## Lattice parameter a and density of crystals of space group P-4m2 that contain selenium

The table lists the lattice parameter a and density of 7 crystals of space group P-4m2 that contain selenium, as calculated with PET-MAD-S 1.6+D3(BJ) in UPET. Unlike the other values, the mean atomic mass is obtained from the formula alone.

| crystal | mean atomic mass (u) | a (Å) | density (g/cm³) |
|---|---|---|---|
| ZrHfSe4 | 97.60 | 4.59 | 6.79 |
| Hg2SeS | 128.05 | 4.27 | 7.75 |
| Zn2SeS | 60.45 | 3.89 | 4.83 |
| Cd2SeS | 83.96 | 4.22 | 5.24 |
| Zn2TeSe | 84.33 | 4.14 | 5.58 |
| Mg2SeS | 39.91 | 4.09 | 2.75 |
| Cd2TeSe | 107.85 | 4.45 | 5.70 |

Crystals with a larger lattice parameter a tend to have a higher density as well. ZrHfSe4 does not follow this tendency. Compared with Hg2SeS, it has the larger lattice parameter a (4.59 Å against 4.27 Å), but the lower density (6.79 g/cm³ against 7.75 g/cm³). Among the crystals listed, the lattice parameter a is largest for ZrHfSe4 at 4.59 Å and smallest for Zn2SeS at 3.89 Å. For the 4 crystals that contain sulfur, the lattice parameter a averages 4.12 Å. The remaining crystals average 4.39 Å.